Calculated mean nearest-neighbour distance, Fermi velocity and density of states near the Fermi level of crystals that contain tantalum

The table lists the mean nearest-neighbour distance, Fermi velocity and density of states near the Fermi level of 19 crystals that contain tantalum, calculated with TPSS in VASP 6.6.1. The mean atomic mass is not a calculated result. It follows from the formula.

```
crystal,structure,mean nearest-neighbour distance (Å),mean atomic mass (u),mean Fermi velocity (×10⁵ m/s),DOS within 0.2 eV of the Fermi level (states/eV per atom)
TaSiC2,Pmm2,1.825,58.3,4.4,0.3
TaN,zinc blende,2.059,97.5,4.0,0.7
TaVC2,R-3m,2.145,64.0,5.0,0.4
TaMoN,P3m1,2.147,97.0,5.5,0.6
TiTaCN,P4/mmm,2.182,63.7,8.0,0.3
TaN,rock salt,2.208,97.5,9.5,0.4
TaC,rock salt,2.236,96.5,9.6,0.3
ZrTaC2,P4/mmm,2.285,74.0,7.6,0.3
TaB,rock salt,2.291,95.9,6.2,0.2
TaGe,zinc blende,2.525,126.8,4.0,0.8
TaS,NiAs type,2.525,106.5,6.1,0.6
TaGe,rock salt,2.616,126.8,5.9,0.6
HfTaGe2,P4/mmm,2.643,126.2,5.1,0.5
TaGa3,I4/mmm,2.683,97.5,3.7,0.2
TiTaIrMo,F-43m,2.731,129.2,4.8,0.3
TaRh2Ir,P4/mmm,2.740,144.7,5.7,0.4
TaAg,Cmmm,2.743,144.4,5.7,0.7
TaPd3,I4/mmm,2.758,125.1,5.3,0.4
ZrTa,P4/mmm,2.903,136.1,4.2,1.5
```

In most cases, the mean nearest-neighbour distance is larger where the mean atomic mass is higher. Compare TaN (zinc blende) and ZrTaC2: mean atomic mass 97.5 u against 74.0 u, mean nearest-neighbour distance 2.059 Å against 2.285 Å. Despite the higher mean atomic mass, TaN (zinc blende) has the smaller mean nearest-neighbour distance.

TaMoN and TaGa3 have nearly the same mean atomic mass (97.0 u and 97.5 u) but clearly different mean nearest-neighbour distance (2.147 Å and 2.683 Å). ZrTa has the largest mean nearest-neighbour distance in the table (2.903 Å), and TaSiC2 has the smallest mean nearest-neighbour distance (1.825 Å).